We calculated the defect formation energy, outward shift of the neighbours and maximum shift of a host atom of 9 carbon vacancies with PBE, using GPAW 26.7.0, and collected the results in the table below.

\begin{tabular}{lrrrrr}
\hline
crystal & crystal structure & defect & defect formation energy (eV) & mean outward shift of neighbours (Å) & max. shift of a host atom (Å) \\
\hline
Si3Ge2C & P3m1 & C vacancy (4-fold site), cell of 35 atoms & -2.0 & -0.2 & 1.66 \\
SiGe2C3 & Cm & C vacancy (site 1 of 3), cell of 35 atoms & 1.8 & 0.2 & 0.28 \\
WC & WC type & C vacancy, −3\% biaxial strain in the (0001) plane, cell of 35 atoms & 2.4 & 0.0 & 0.04 \\
Ta3NbC4 & P4/mmm & C vacancy (next to 6 Ta), cell of 31 atoms & 0.7 & 0.0 & 0.04 \\
Ge3C & P3m1 & C vacancy, cell of 35 atoms & -0.7 & -0.2 & 1.53 \\
W2Mo3C5 & P-6m2 & C vacancy (site 1 of 3), cell of 39 atoms & 2.5 & 0.0 & 0.03 \\
Si4SnC5 & R3m & C vacancy (site 5 of 5), cell of 29 atoms & 0.1 & -0.1 & 0.19 \\
Si7Ge2C3 & Cm & C vacancy (site 2 of 3), cell of 35 atoms & 0.3 & -0.1 & 0.46 \\
TaSiC2 & R3m & C vacancy (next to 3 Si and 1 Ta), cell of 27 atoms & 1.5 & -0.1 & 0.37 \\
\hline
\end{tabular}

Of the crystals listed, the C vacancy in Si3Ge2C had the largest maximum shift of a host atom (1.66 Å) and the C vacancy in W2Mo3C5 the smallest (0.03 Å). Across the table, the defect formation energy mostly decreased where the maximum shift of a host atom increased. The comparison of the C vacancy in SiGe2C3 with the C vacancy in Ta3NbC4 ran counter to this: a maximum shift of a host atom of 0.28 Å against 0.04 Å came with a defect formation energy of 1.8 eV against 0.7 eV, so the defect formation energy of the C vacancy in SiGe2C3 was higher. Grouping the crystals showed a mean maximum shift of a host atom of 0.98 Å for the 4 that contain germanium, against 0.13 Å for all others.

Only neutral defects were considered, with energies referenced to atoms exchanged with the pure elements.